### Table of elastic constant C13, minimum direct gap, mean nearest-neighbour distance and elastic constant C12 for crystals of space group I4/mmm

This log entry collects the elastic constant C13, minimum direct gap, mean nearest-neighbour distance and elastic constant C12 of 10 crystals of space group I4/mmm, calculated at the r2SCAN level in VASP.

```
crystal	C13 (GPa)	minimum direct gap (eV)	mean nearest-neighbour distance (Å)	C12 (GPa)
Sc2AlN3	133.69	0.797	2.09	57.83
Sc2InN3	126.52	0.964	2.24	78.69
YSc2N3	97.79	0.684	2.23	82.35
AlO	64.73	3.566	1.92	224.30
InO	58.91	1.055	2.20	109.50
Cu2PbS2	58.41	0.390	2.54	46.09
CaCu2S2	50.26	1.414	2.52	27.54
Bi2SeO2	45.46	1.773	2.52	76.04
BaCu2S2	45.27	0.749	2.57	24.86
Ca4P2O	31.84	1.853	2.53	20.94
```

The highest elastic constant C13 in the table belongs to Sc2AlN3 (133.69 GPa), the lowest elastic constant C13 to Ca4P2O (31.84 GPa). Crystals with a higher elastic constant C13 tend to have a smaller mean nearest-neighbour distance, though not in every case. Not every pair follows the tendency. The elastic constant C13 of Sc2InN3 is higher than that of AlO (126.52 GPa versus 64.73 GPa), while its mean nearest-neighbour distance of 2.24 Å is larger than the 1.92 Å of AlO. Those that contain scandium, 3 in number, average an elastic constant C13 of 119.33 GPa. For the other crystals the mean is 50.70 GPa.